# Computed density of states near the Fermi level and Fermi velocity of crystals of space group I4/mmm

Calculations with WC in FLEUR MaX-R8.1 gave density of states near the Fermi level and Fermi velocity for 9 crystals of space group I4/mmm. The table collects the results. Relaxation of the structures was done separately, with PBEsol. Unlike the other columns, the mean atomic mass follows directly from the formula.

| crystal | DOS within 0.2 eV of the Fermi level (states/eV per atom) | mean atomic mass (u) | mean Fermi velocity (×10⁵ m/s) |
|---|---|---|---|
| Al3Ag | 0.33 | 47 | 13.3 |
| NbW2 | 0.39 | 154 | 8.4 |
| W2Mo | 0.52 | 155 | 7.3 |
| HfH2 | 0.17 | 60 | 5.2 |
| TiW2 | 0.93 | 139 | 4.5 |
| TiSi2 | 0.79 | 35 | 4.2 |
| VCd3 | 0.79 | 97 | 3.4 |
| Co3Ni | 1.01 | 59 | 3.1 |
| Co2NiCu | 1.16 | 60 | 2.7 |

The table shows a tendency. As the Fermi velocity grows, the density of states near the Fermi level mostly falls. The tendency fails for NbW2 and HfH2. The Fermi velocity is 8.4 ×10⁵ m/s for NbW2 and 5.2 ×10⁵ m/s for HfH2. The density of states near the Fermi level is 0.39 states/eV per atom for NbW2 and 0.17 states/eV per atom for HfH2, so that of NbW2 is higher. The density of states near the Fermi level is highest for Co2NiCu (1.16 states/eV per atom). It is lowest for HfH2 (0.17 states/eV per atom).